The data cover 8 crystals of space group P6_3/mmc. For each one the table gives the band gap, density and lattice parameter a. We calculated them with HSE06, using the unnamed code.

| crystal | band gap (eV) | density (g/cm³) | a (Å) |
|---|---|---|---|
| NaLiCO3 | 4.782 | 2.1 | 5.06 |
| LaN | 1.206 | 6.0 | 4.28 |
| YN | 1.679 | 5.0 | 4.01 |
| ScTl3C3 | 0.000 | 9.9 | 3.73 |
| LuIn3C3 | 0.991 | 8.3 | 3.68 |
| ScIn3C3 | 1.113 | 6.6 | 3.65 |
| ScGa3C3 | 1.093 | 5.7 | 3.37 |
| ScAl3C3 | 0.749 | 3.3 | 3.34 |

NaLiCO3 has the largest lattice parameter a in the table, 5.06 Å. ScAl3C3 has the smallest lattice parameter a, 3.34 Å. The table shows a trend. Where the lattice parameter a is larger, the band gap is mostly larger. The trend does not hold for ScTl3C3 and ScGa3C3. Lattice parameter a: 3.73 Å for ScTl3C3, 3.37 Å for ScGa3C3. Band gap: 0.000 eV for ScTl3C3, 1.093 eV for ScGa3C3. So ScTl3C3 has the larger lattice parameter a, but its band gap is smaller. Of the crystals listed, 4 contain scandium. On average their lattice parameter a is 3.52 Å. The other crystals average 4.26 Å.